For each of 14 films that contain cobalt, the table shows the density of states near the Fermi level and maximum atomic spin moment. These are calculated values (PBE, FLEUR MaX-R8.1). The geometries used here had been relaxed with PBEsol first.

```
crystal          crystal structure                     film  DOS within 0.2 eV of the Fermi level (states/eV per atom)  max. spin moment of an atom (μB)
Co2Pd(110)                       –   7 Å, Pd at the surface                                                      1.061                              1.94
FeCo2Ru(010)                     –   8 Å, Ru at the surface                                                      1.265                              2.59
Ti2Fe3Co5(110)                   –  10 Å, Ti at the surface                                                      0.788                              2.77
MnFe2Co3(010)                    –  12 Å, Mn at the surface                                                      0.930                              3.18
Co3Ni2Si10(110)                  –  10 Å, Ni at the surface                                                      0.453                              0.27
GaCo3(0001)               P6_3/mmc                    8.1 Å                                                      1.201                              1.58
Co3W2Si4(111)                    –    9 Å, W at the surface                                                      0.456                              0.29
Nb2Cr3Co5(110)                   –   9 Å, Nb at the surface                                                      1.312                              0.00
Co4PdIr(110)                     –   7 Å, Ir at the surface                                                      1.241                              1.89
Fe2Co3Si4(111)                   –   9 Å, Fe at the surface                                                      0.365                              2.67
Co3Pd2(0001)                     –  10 Å, Pd at the surface                                                      1.058                              1.81
MnFe3Co(100)                     –  11 Å, Mn at the surface                                                      1.008                              3.17
TiCo3(111)              Cu3Au type                    6.1 Å                                                      1.086                              1.28
FeCo(010)                        –  12 Å, Fe at the surface                                                      0.913                              2.81
```

The density of states near the Fermi level and the maximum atomic spin moment show no clear relation in this table.